This table covers 12 crystals with the cubic perovskite structure. The lattice parameter a and density of states near the Fermi level shown for each were calculated with PBEsol, with the unnamed code as the code.

```
crystal,a (Å),DOS within 0.2 eV of the Fermi level (states/eV per atom)
LaCoO3,3.780,0.823
RuBiO3,3.926,0.746
RuPbO3,3.929,0.644
CaRuO3,3.867,0.551
LaVO3,3.839,0.545
CaNiF3,4.042,0.384
BaNbO3,4.073,0.240
BaTaO3,4.070,0.226
SrTaO3,4.018,0.221
PbSbO3,4.169,0.155
SrSbO3,4.172,0.141
CaSbO3,4.138,0.139
```

The density of states near the Fermi level is highest for LaCoO3 (0.823 states/eV per atom) and lowest for CaSbO3 (0.139 states/eV per atom). Crystals with a larger lattice parameter a tend to have a lower density of states near the Fermi level, though not in every case. The trend does not hold for RuBiO3 and LaVO3. The lattice parameter a is 3.926 Å for RuBiO3 and 3.839 Å for LaVO3, while the density of states near the Fermi level is 0.746 states/eV per atom for RuBiO3, which is higher than the 0.545 states/eV per atom of LaVO3. The same happens with BaNbO3 and SrTaO3. The lattice parameter a of BaNbO3, at 4.073 Å, is larger than the 4.018 Å of SrTaO3, but the density of states near the Fermi level of BaNbO3 is higher, at 0.240 states/eV per atom against 0.221 states/eV per atom. The 3 crystals that contain antimony have a mean density of states near the Fermi level of 0.145 states/eV per atom, compared with 0.487 states/eV per atom for the others.